Crystals of space group R-3m that contain nitrogen compared by minimum optical phonon frequency and elastic constant C44

Below are 19 crystals of space group R-3m that contain nitrogen with their minimum optical phonon frequency and elastic constant C44, all computed with PET-MAD-S 1.6 using UPET 0.3.1.

```
crystal	min. optical phonon at Γ (cm⁻¹)	C44 (GPa)
Ti5C2N3	137.08	192
Ti6NbN7	95.97	186
ScTiN2	228.90	181
Zr2HfV2N5	85.72	179
Zr3HfN4	100.20	169
Zr4HfN5	88.84	168
Hf2Nb3N5	78.35	159
HfGe5N8	98.05	140
Al2Ga5N7	79.92	139
Sc6InN7	86.90	136
YSc2Al2N5	104.31	136
AlGa4N5	100.04	134
Y5Al2N7	-186.36	122
Zr3Si3N8	-152.66	111
YScGa2N4	-118.99	103
YSc2Ga2N5	80.28	86
La2PN	83.50	64
Zr5SiN8	-133.85	59
HfZnN2	74.63	50
```

ScTiN2 has the highest minimum optical phonon frequency in the table (228.90 cm⁻¹), and Y5Al2N7 has the lowest minimum optical phonon frequency (-186.36 cm⁻¹). In this table, a higher elastic constant C44 usually comes with a higher minimum optical phonon frequency. The tendency fails for Zr2HfV2N5 compared with YSc2Al2N5. Its elastic constant C44 is higher (179 GPa against 136 GPa), but its minimum optical phonon frequency is lower (85.72 cm⁻¹ against 104.31 cm⁻¹). Mean minimum optical phonon frequency: 153.98 cm⁻¹ for the 3 crystals that contain titanium, 29.30 cm⁻¹ for the remaining ones.

A negative frequency in this table stands for an imaginary frequency, so the structure is not stable in this form.